# Computed electron affinity, minimum direct gap and ionisation energy for films with (110) faces

Below, 7 films with (110) faces with their electron affinity, minimum direct gap and ionisation energy, each value calculated at the PBE+D2 level in Quantum ESPRESSO. Before these calculations, all crystal structures were relaxed with PBE.

```
crystal        crystal structure                     film  electron affinity (eV)  minimum direct gap (eV)  ionisation energy (eV)
Si2N2O(110)               Cmc2_1                    9.4 Å                    3.09                     3.78                    6.67
SiSn(110)            zinc blende         10.7 Å, H-capped                    3.62                     1.14                    4.56
InSb(110)                      –   9 Å, Sb at the surface                    3.86                     0.70                    4.56
In2SbAs(110)                   –   9 Å, As at the surface                    4.15                     0.56                    4.72
InAs(110)                      –  13 Å, As at the surface                    4.37                     0.49                    4.86
In3As2P(110)                   –   13 Å, P at the surface                    4.49                     0.49                    4.98
In3SbAs2(110)                  –  13 Å, Sb at the surface                    4.26                     0.26                    4.52
```

Of all entries, In3As2P(110) has the largest electron affinity, at 4.49 eV. Si2N2O(110) has the smallest, at 3.09 eV. Minimum direct gap and electron affinity run against each other here: a larger minimum direct gap mostly comes with a smaller electron affinity. In3As2P(110) goes against this: its minimum direct gap is larger than that of In3SbAs2(110) (0.49 eV against 0.26 eV), yet its electron affinity is larger (4.49 eV against 4.26 eV). For the 4 entries that contain arsenic, the average electron affinity comes to 4.32 eV, and for the remainder to 3.52 eV.